**Table of outward shift of the neighbours and maximum shift of a host atom for point defects in crystals that contain germanium**

The table contains 18 point defects in crystals that contain germanium together with their outward shift of the neighbours and maximum shift of a host atom, which were calculated with GFN1-xTB in tblite.

| crystal | crystal structure | defect | mean outward shift of neighbours (Å) | max. shift of a host atom (Å) |
|---|---|---|---|---|
| SiGe2Sn | Cm | Sn vacancy (site 2 of 3), cell of 35 atoms | -0.728 | 2.2 |
| SiGeSn | P3m1 | Ge vacancy (next to 4 Si), cell of 23 atoms | -0.560 | 1.6 |
| Ge3Sn | Cm | Sn vacancy (next to 1 Ge and 3 Sn), cell of 23 atoms | -0.537 | 1.3 |
| Si3GeSn2 | P3m1 | Sn vacancy (site 2 of 2), cell of 23 atoms | -0.442 | 0.7 |
| GeSn | Pmma | Sn vacancy, cell of 31 atoms | -0.401 | 0.6 |
| Si2Ge3Sn | Imm2 | Sn vacancy, cell of 29 atoms | -0.287 | 0.4 |
| Si5Ge3 | R3m | Ge vacancy (site 1 of 3), cell of 31 atoms | -0.172 | 0.4 |
| Si6Ge5C | Pmm2 | C vacancy, cell of 47 atoms | 0.041 | 0.4 |
| SiGe | R3m | Ge vacancy (next to 4 Si), cell of 31 atoms | -0.244 | 0.3 |
| Si7Ge7Sn2 | C2 | Sn-on-Si antisite (next to 1 Ge and 3 Si), cell of 32 atoms | 0.200 | 0.3 |
| Ge11Sn5 | Pmm2 | Sn vacancy (site 1 of 3), cell of 31 atoms | -0.186 | 0.2 |
| Si5Ge5Sn4 | Cm | Sn-on-Ge antisite (site 3 of 5), cell of 28 atoms | 0.137 | 0.2 |
| Si5Ge4Sn | Imm2 | Si-on-Sn antisite, cell of 50 atoms | -0.191 | 0.2 |
| Si4GeSn | P-1 | Si-on-Ge antisite, cell of 36 atoms | -0.053 | 0.1 |
| Si5Ge5Sn2 | P3m1 | Si-on-Ge antisite (site 2 of 5), cell of 36 atoms | -0.032 | 0.1 |
| Si3Ge5 | Cm | Si-on-Ge antisite (site 7 of 10), cell of 32 atoms | -0.040 | 0.0 |
| SiGe6 | R-3m | Ge-on-Si antisite, cell of 56 atoms | 0.028 | 0.0 |
| SiGe4Sn | Imm2 | Ge-on-Si antisite, cell of 30 atoms | 0.023 | 0.0 |

Crystals with a larger maximum shift of a host atom tended to have a smaller outward shift of the neighbours. This did not hold for the Sn-on-Si antisite in Si7Ge7Sn2 and the Si-on-Ge antisite in Si3Ge5. The maximum shift of a host atom of the Sn-on-Si antisite in Si7Ge7Sn2 was larger, 0.3 Å against 0.0 Å, yet its outward shift of the neighbours was larger, 0.200 Å against -0.040 Å.